Calculations with PBEsol in Quantum ESPRESSO 7.5 gave the surface energy, electron affinity and band gap of the 6 films with (010) faces shown below.

| crystal | crystal structure | film | surface energy (J/m²) | electron affinity (eV) | band gap (eV) |
|---|---|---|---|---|---|
| MgZnO2(010) | C2/m | 6.0 Å | 1.8 | 3.92 | 1.0 |
| Al3Ga2As3P2(010) | Cm | 5.9 Å | 0.9 | 5.10 | 0.3 |
| TaNbO5(010) | P2_1/m | 5.7 Å | 0.7 | 3.92 | 2.3 |
| Ga2AsP(010) | Cm | 11.7 Å | 0.7 | 3.99 | 1.2 |
| Ge4TeSeS2(010) | Cm | 4.0 Å | 0.2 | 3.98 | 1.0 |
| Hg3SeS2(010) | Cm | 6.3 Å | 0.2 | 4.64 | 0.8 |

Of all entries, TaNbO5(010) has the largest band gap, at 2.3 eV. Al3Ga2As3P2(010) has the smallest, at 0.3 eV. Where the band gap is larger, the electron affinity is mostly smaller. Compare Ga2AsP(010) and MgZnO2(010). The band gap is larger for Ga2AsP(010) (1.2 eV) than for MgZnO2(010) (1.0 eV), while the electron affinity is larger for Ga2AsP(010) (3.99 eV) than for MgZnO2(010) (3.92 eV).